### Crystals that contain germanium: densities

Calculations with PET-OMat-S in UPET give the densities for the 8 crystals that contain germanium in the table below. The mean atomic mass is fixed by the composition, so it is given here without any calculation.

| crystal | structure | density (g/cm³) | mean atomic mass (u) |
|---|---|---|---|
| VCo2Pt2Ge | P-6m2 | 12.65 | 105 |
| CoPd4PtSiGe2 | Pm | 10.64 | 95 |
| Ni4PtGe3 | Pm | 10.12 | 81 |
| ZrNbSiGe | Pmmm | 6.69 | 71 |
| Cu3Ge | P-6m2 | 8.18 | 66 |
| ZrGeO4 | P-4m2 | 5.71 | 38 |
| SiGeO4 | Imm2 | 2.38 | 27 |
| SiGeC14 | Imm2 | 3.92 | 17 |

There is a tendency for the mean atomic mass and the density to rise together: crystals with a higher mean atomic mass usually have a higher density. ZrNbSiGe and Cu3Ge go against this. Although ZrNbSiGe has the higher mean atomic mass of the two (71 u and 66 u), its density of 6.69 g/cm³ is lower than the 8.18 g/cm³ of Cu3Ge. Although the atoms of ZrNbSiGe are heavier, it is the less dense of the two. The reason is that they take up more room: 17.7 Å³ per atom against 13.4 Å³ for Cu3Ge. The density ranges from 2.38 g/cm³ for SiGeO4 up to 12.65 g/cm³ for VCo2Pt2Ge. Splitting the table in two, we find a mean density of 11.14 g/cm³ for the 3 crystals that contain platinum and of 5.38 g/cm³ for the rest. Calculations of this kind do not tell us whether all of these crystals can actually be made. Some of them exist only on paper.